Density, Poisson's ratio, bulk modulus and elastic constant C11 computed for crystals that contain selenium

Listed below are the density, Poisson's ratio, bulk modulus and elastic constant C11 of 14 crystals that contain selenium, as calculated using PET-OMat-S and the UPET code.

| crystal | structure | density (g/cm³) | Poisson's ratio | bulk modulus (GPa) | C11 (GPa) |
|---|---|---|---|---|---|
| Cu3AsSe4 | P-43m | 5.46 | 0.3803 | 64 | 79.80 |
| Zn6Te3Se2S | P3m1 | 5.14 | 0.2921 | 49 | 85.38 |
| TiMoSe2 | P-3m1 | 7.40 | 0.2787 | 131 | 179.36 |
| Sc2FeSe4 | spinel | 4.57 | 0.3812 | 61 | 83.46 |
| Al2Se3 | R-3c | 4.58 | 0.2856 | 75 | 132.92 |
| MgPb2Te2Se | P-3m1 | 6.98 | 0.2850 | 42 | 67.02 |
| Mg5HgTe4Se2 | P3m1 | 4.22 | 0.3487 | 37 | 54.34 |
| Cu3TeSe | P4mm | 7.28 | 0.3438 | 70 | 113.24 |
| Hg4Te2SeS | P3m1 | 7.38 | 0.3430 | 38 | 55.46 |
| Zn2HgTe2Se | P3m1 | 6.17 | 0.3864 | 41 | 62.56 |
| Mg3SeS2 | I-4m2 | 2.46 | 0.3450 | 50 | 79.42 |
| Cd4Te2SeS | P3m1 | 5.29 | 0.3409 | 40 | 59.96 |
| NaLiCu2Se2 | P4mm | 4.84 | 0.2728 | 31 | 89.38 |
| Na3CaYSe4 | P-43m | 3.02 | 0.3713 | 34 | 46.83 |

There is a tendency for the elastic constant C11 to increase along with the bulk modulus: crystals with a higher bulk modulus mostly have a higher elastic constant C11. Not all crystals follow this pattern. The bulk modulus is higher for MgPb2Te2Se (42 GPa) than for NaLiCu2Se2 (31 GPa), whereas the elastic constant C11 of MgPb2Te2Se (67.02 GPa) is lower than that of NaLiCu2Se2 (89.38 GPa). The highest elastic constant C11 in the table is that of TiMoSe2, at 179.36 GPa, whereas Na3CaYSe4, at 46.83 GPa, has the lowest. For the 3 crystals that contain mercury, the mean elastic constant C11 amounts to 57.45 GPa. The remaining crystals average 92.43 GPa.